## Band gap and density across a set of crystals of space group Pma2

The table below lists the band gap and density of 15 crystals of space group Pma2. All values were calculated with PBEsol in VASP. It is common for PBEsol to give band gaps that are smaller than those found in measurements. Calculations like these do not show whether all of these crystals can actually be made, and some of them exist only on paper.

```
crystal        band gap (eV)  density (g/cm³)
YNiIr                   0.00           11.651
Fe2CoPtB2               0.00           11.232
HfZnCd                  0.00           10.957
Sc2TaNbFe2Ru2           0.00            9.419
Fe2CoPdB2               0.00            8.795
Fe2CoNiB2               0.00            8.141
BaPbO2                  1.71            8.001
SrPbO2                  1.14            7.807
CuBiO2                  0.94            7.760
La2CuAuSe4              0.96            7.588
LaTe2                   0.00            7.091
La2CuAgSe4              0.95            6.769
NaAgH2O2                1.34            4.487
LiAgH2O2                1.63            4.470
KAgH2O2                 1.19            4.205
```

Although the density of Fe2CoNiB2 (8.141 g/cm³) is almost equal to that of BaPbO2 (8.001 g/cm³), the band gap differs clearly: 0.00 eV against 1.71 eV. As a rough trend, the band gap is smaller for crystals whose density is higher.

BaPbO2 and La2CuAgSe4 go against this tendency. BaPbO2 has the higher density of the two (8.001 g/cm³ against 6.769 g/cm³), but its band gap (1.71 eV) is larger than that of La2CuAgSe4 (0.95 eV). If the table is split, the 6 crystals that contain oxygen give a mean band gap of 1.32 eV, and the remaining crystals give 0.21 eV.